### Films with (100) faces that contain oxygen: band gap and electron affinity

The following table holds 12 films with (100) faces that contain oxygen. For each of them the band gap and electron affinity were calculated with HSE06@PBE, and the program used was GPAW. The crystal structures used here had been relaxed beforehand with r2SCAN.

| crystal | crystal structure | film | band gap (eV) | electron affinity (eV) |
|---|---|---|---|---|
| HfGeO4(100) | Cmmm | 9.7 Å | 2.434 | 6.5 |
| ZrSO(100) | P4/nmm | 9.0 Å | 2.682 | 3.8 |
| HfSnO4(100) | Cmmm | 13.5 Å | 3.178 | 5.5 |
| SiGeO4(100) | P2_1 | 13.0 Å | 3.380 | 4.9 |
| CdSeO4(100) | Pmn2_1 | 9.9 Å | 4.023 | 5.2 |
| ZrHf3O8(100) | Cmmm | 10.3 Å | 4.593 | 3.6 |
| ZrO2(100) | P4_2/nmc | 10.8 Å | 5.414 | 1.6 |
| YOF(100) | P4/nmm | 3.8 Å | 5.628 | 1.3 |
| SiO2(100) | I4_1/amd | 5.3 Å | 6.040 | 2.2 |
| Al2O3(100) | C2/m | 11.5 Å | 6.281 | 2.0 |
| CaSO4(100) | Cmcm | 3.5 Å | 6.827 | 1.6 |
| Li2SO4(100) | P2_1/c | 8.1 Å | 7.572 | 0.9 |

The electron affinity ranges from 0.9 eV for Li2SO4(100) up to 6.5 eV for HfGeO4(100). On the whole, the electron affinity is smaller where the band gap is larger, although this is a tendency and not a strict rule. CdSeO4(100) and ZrSO(100) go against the tendency. Although the band gap of CdSeO4(100) is larger (4.023 eV versus 2.682 eV), its electron affinity is larger than that of ZrSO(100) (5.2 eV versus 3.8 eV). If we take the 3 crystals that contain hafnium, their electron affinity averages 5.2 eV. For the rest of the table the average is 2.6 eV.